Computed values of band gap and layer spacing for sheets that contain selenium

Calculations with rev-vdW-DF2 in Quantum ESPRESSO were carried out for 11 sheets that contain selenium, and the resulting band gap and layer spacing are tabulated below.

| crystal | form | band gap (eV) | layer spacing (Å) |
|---|---|---|---|
| TiSe2 | 3 layers | 0.00 | 6.07 |
| ZrSe2 | 4 layers | 0.28 | 6.16 |
| Bi2Se3 | 3 layers | 0.40 | 9.65 |
| Ge2TeSe | 3 layers | 0.45 | 5.83 |
| GeSnSe2 | 4 layers | 0.67 | 5.72 |
| SnSeS | 2 layers | 0.76 | 5.99 |
| WMoSe2S2 | 2 layers | 0.86 | 6.40 |
| In2SeS | parallel, S over a hollow | 1.03 | 8.27 |
| GaInSeS | 2 layers | 1.09 | 8.15 |
| InSe | 3 layers | 1.24 | 4.62 |
| WSe2 | parallel, Se over W | 1.36 | 6.58 |

No clear relation between the band gap and the layer spacing can be seen in this table. A mean band gap of 1.12 eV is obtained for the 3 crystals that contain indium, and one of 0.60 eV for the rest. Of the crystals listed, WSe2 has the largest band gap (1.36 eV), while TiSe2 has the smallest band gap (0.00 eV).